Overview of volume per atom, density and formation energy in crystals of space group I4/mmm

The values below are volume per atom, density and formation energy of 10 crystals of space group I4/mmm, computed with PET-MAD-S 1.6 as implemented in UPET 0.3.1. Values of mean atomic mass follow from each formula and are not outputs of the calculations.

```
crystal,volume per atom (Å³),density (g/cm³),mean atomic mass (u),formation energy (eV/atom)
NaLi2F3,9.717,2.67,15.6,-3.054
Ba3Sc2S6,27.819,3.77,63.1,-2.395
Rb2CdCl4,31.534,3.20,60.7,-1.907
TiNb4N5,10.529,7.72,49.0,-1.346
BaRh2As2,21.486,7.62,98.6,-0.952
Pb5Te4Se,34.067,7.92,162.5,-0.544
NbAs2,16.894,7.95,80.9,-0.383
ZnHg3Se2S2,21.512,8.58,111.2,-0.216
TaMo2,16.424,12.57,124.3,-0.155
GaPb4,29.007,10.29,179.7,0.065
```

The formation energy generally follows the density: a higher density mostly comes with a higher formation energy. Compare Ba3Sc2S6 and Rb2CdCl4: the density is 3.77 g/cm³ for Ba3Sc2S6 and 3.20 g/cm³ for Rb2CdCl4, yet the formation energy of Ba3Sc2S6, -2.395 eV/atom, is lower than that of Rb2CdCl4, -1.907 eV/atom. The formation energy ranges from -3.054 eV/atom for NaLi2F3 to 0.065 eV/atom for GaPb4.